In what follows, 10 films that contain tin are compared by their density of states near the Fermi level and work function, all calculated with LDA in SIESTA. Before these calculations, the structures were relaxed with another method, r2SCAN.

```
crystal	crystal structure	film	DOS within 0.2 eV of the Fermi level (states/eV per atom)	work function (eV)
Cu3Sn(100)	Pmmn	6.4 Å	0.4	4.735
NiAuSn(001)	I4/mmm	18.8 Å	0.7	4.642
CaRu4Sn6(001)	I-42m	9.8 Å	0.8	4.639
CuAuSnBi(11-20)	P3m1	6.5 Å	0.5	4.606
Ag2PdSn(100)	Pmmn	4.7 Å	0.5	4.536
Ni3Sn4(001)	C2/m	15.0 Å	0.6	4.338
CoCuSn2(10-10)	P-3m1	13.8 Å	0.7	4.334
BaAu2Sn2(100)	P4/nmm	9.5 Å	0.5	3.626
Mg3Sn(0001)	P6_3/mmc	10.3 Å	0.3	3.474
Ti3Sn(10-11)	P6_3/mmc	10.3 Å	1.4	3.182
```

At the top of the range in density of states near the Fermi level stands Ti3Sn(10-11) with 1.4 states/eV per atom, while Mg3Sn(0001), with 0.3 states/eV per atom, sits at the bottom. Within this set, knowing the density of states near the Fermi level gives no clear indication of the work function.